**Calculated minimum direct gap and effective electron mass for crystals that contain carbon**

GPAW was used with GLLB-SC for all entries. The table holds minimum direct gap and effective electron mass. It covers 9 crystals that contain carbon. The geometries were not relaxed in this step. They had been relaxed with HSE06+D3 before.

```
crystal    structure  minimum direct gap (eV)  electron mass (mₑ)
CO2         P4_2/mnm                     11.6                 0.8
CO2           rutile                     11.6                 0.8
ZnH6C2        P2_1/c                      7.3                 0.9
HgH6C2        P2_1/c                      6.9                 1.4
MgH6C2        P2_1/c                      6.4                 0.5
CS2           rutile                      4.8                 1.8
CS2         P4_2/mnm                      4.8                 1.8
Se2C        P4_2/mnm                      3.7                 1.4
PH2SeC8F3        P-1                      2.4                 4.8
```

PH2SeC8F3 has the largest effective electron mass in the table, at 4.8 mₑ. MgH6C2 has the smallest, at 0.5 mₑ. A larger effective electron mass mostly goes with a smaller minimum direct gap. The link is not strict. ZnH6C2 and MgH6C2 break this trend. ZnH6C2 has the larger effective electron mass of the two, 0.9 mₑ against 0.5 mₑ. Yet its minimum direct gap is larger: 7.3 eV against 6.4 eV.